## Crystals that contain tin: density of states near the Fermi level and formation energy

The density of states near the Fermi level and formation energy given here for 17 crystals that contain tin come from rev-vdW-DF2 calculations in VASP 6.6.1.

| crystal | DOS within 0.2 eV of the Fermi level (states/eV per atom) | formation energy (eV/atom) |
|---|---|---|
| ZnHgSn2O4 (P4mm) | 0.077 | -1.00 |
| Sn2AsI (Pmc2_1) | 0.201 | -0.18 |
| GeSn4C3 (R3m) | 0.217 | 0.75 |
| MoSn2Se4S2 (P-3m1) | 0.234 | -0.36 |
| In2SnTe2Se2 (R3m) | 0.236 | -0.36 |
| LiSn2C4 (Amm2) | 0.256 | 0.69 |
| GeSnSe4 (P-3m1) | 0.266 | -0.21 |
| TiSnSe4 (P2/m) | 0.317 | -0.69 |
| NbSn2Se3S3 (P3m1) | 0.318 | -0.57 |
| GeSnCl2O2 (P4mm) | 0.457 | -1.12 |
| Mo3Ge2Sn2C3 (P3m1) | 0.528 | 0.48 |
| ZnGe2SnTe5 (P3m1) | 0.530 | -0.13 |
| Ta2Ge2SnC (P3m1) | 0.534 | 0.35 |
| MoSn2Se6 (C2/m) | 0.551 | -0.31 |
| NbSnSe3S (P3m1) | 0.560 | -0.50 |
| SnTeSe (P6_3mc) | 0.616 | -0.09 |
| NbSnTe4 (P-6m2) | 0.891 | -0.17 |

- The highest density of states near the Fermi level belongs to NbSnTe4 (0.891 states/eV per atom), the lowest density of states near the Fermi level to ZnHgSn2O4 (0.077 states/eV per atom).
- The density of states near the Fermi level shows no clear dependence on the formation energy in these data.
- The density of states near the Fermi level averages 0.590 states/eV per atom among the 3 crystals that contain niobium and 0.359 states/eV per atom among the others.